# Computed band gaps for crystals that contain arsenic

Calculations with M08-HX in VASP gave the band gaps of 6 crystals that contain arsenic, which are listed in the table. Structure relaxation had been done earlier with r2SCAN. Unlike the other columns, the mean atomic mass came from the formula rather than from the calculations.

```
crystal        structure  mean atomic mass (u)  band gap (eV)
ZrRhAs      half-Heusler                 89.69            3.4
HfRhAs      half-Heusler                118.77            3.2
In2CdGeAs4         I-42m                 89.30            2.7
In4SbAs2P            R3m                 95.23            2.1
B6AsP5                Cm                 24.55            4.0
TiRhAs      half-Heusler                 75.23            3.5
```

Where the band gap was larger, the mean atomic mass was usually lower. ZrRhAs and In2CdGeAs4 went against this tendency. ZrRhAs had the larger band gap (3.4 eV against 2.7 eV), yet its mean atomic mass (89.69 u) was higher than that of In2CdGeAs4 (89.30 u).

The band gap was largest for B6AsP5, with 4.0 eV, and smallest for In4SbAs2P, with 2.1 eV. The series TiRhAs 3.5 eV, ZrRhAs 3.4 eV, HfRhAs 3.2 eV differed in one element only, taken down a group, and the band gap dropped at each step.